Surface energy, density of states near the Fermi level and work function of films with (100) faces that contain scandium

Below you'll find surface energy, density of states near the Fermi level and work function of 10 films with (100) faces that contain scandium, as calculated with PBEsol in VASP 6.6.1.

| crystal | crystal structure | film | surface energy (J/m²) | DOS within 0.2 eV of the Fermi level (states/eV per atom) | work function (eV) |
|---|---|---|---|---|---|
| ScBSe3(100) | I-4m2 | 5.4 Å | 0.815 | 0.5 | 4.83 |
| ScAu2(100) | I4/mmm | 5.3 Å | 1.812 | 0.8 | 4.04 |
| ScTaB2(100) | Pmn2_1 | 9.4 Å | 2.893 | 0.5 | 3.66 |
| Sc3CoC4(100) | Immm | 6.8 Å | 2.361 | 0.7 | 3.60 |
| ScVB2(100) | Pmn2_1 | 4.6 Å | 2.725 | 0.6 | 3.57 |
| ScTaAl2(100) | Pmn2_1 | 5.7 Å | 1.623 | 0.9 | 3.52 |
| LaScGe(100) | I4/mmm | 6.5 Å | 1.269 | 1.6 | 3.26 |
| LiSc(100) | P4/nmm | 9.6 Å | 0.962 | 1.4 | 3.15 |
| LaScSb(100) | I4/mmm | 4.5 Å | 1.094 | 1.8 | 3.11 |
| La3Sc(100) | Imm2 | 5.4 Å | 0.953 | 1.9 | 2.87 |

For the 3 entries that contain lanthanum, the mean density of states near the Fermi level comes to 1.8 states/eV per atom. The remaining crystals average 0.8 states/eV per atom. Crystals with a higher density of states near the Fermi level mostly have a smaller work function, though not in every case. ScAu2(100) goes against this: its density of states near the Fermi level is higher than that of ScVB2(100) (0.8 states/eV per atom against 0.6 states/eV per atom), yet its work function is larger, 4.04 eV against 3.57 eV.